### Computed net spin moments per atom for crystals that contain sulfur

Calculations with PBE, run in GPAW, provide the net spin moments per atom of the 15 crystals that contain sulfur below. A separate method, PBEsol, supplies the relaxed crystal structures used here. The mean atomic mass does not come from the calculations. It follows from the formula.

| crystal | net moment per atom (μB) | mean atomic mass (u) |
|---|---|---|
| BaTi2Sb2S (P4/mmm) | 0.27 | 84.8 |
| CdFe4P4S (I4/mmm) | 0.34 | 49.2 |
| Li2FeP2S6 (P312) | 0.36 | 29.5 |
| KCrSbAsS7 (P1) | 0.27 | 46.6 |
| KMnAuS2 (I-4m2) | 1.00 | 71.0 |
| KCrAs2S7 (C2) | 0.27 | 42.3 |
| MnCdS2 (P3m1) | 1.25 | 57.9 |
| Mn2SeS (P-6m2) | 0.00 | 55.2 |
| FeCu2Se2S (P3m1) | 0.29 | 62.2 |
| NaVS2 (R-3m) | 0.50 | 34.5 |
| KMnCuS2 (I-4m2) | 1.00 | 44.3 |
| LiFeS2 (P-3m1) | 0.00 | 31.7 |
| MnHgS2 (P3m1) | 1.25 | 79.9 |
| Co3Sn2S2 (R-3m) | 0.14 | 68.3 |
| CoS2 (Pa-3) | 0.30 | 41.0 |

Knowing the mean atomic mass of a crystal here says little about its net spin moment per atom. Among the crystals that contain manganese, 5 in number, the net spin moment per atom averages 0.90 μB. Among the rest it averages 0.27 μB.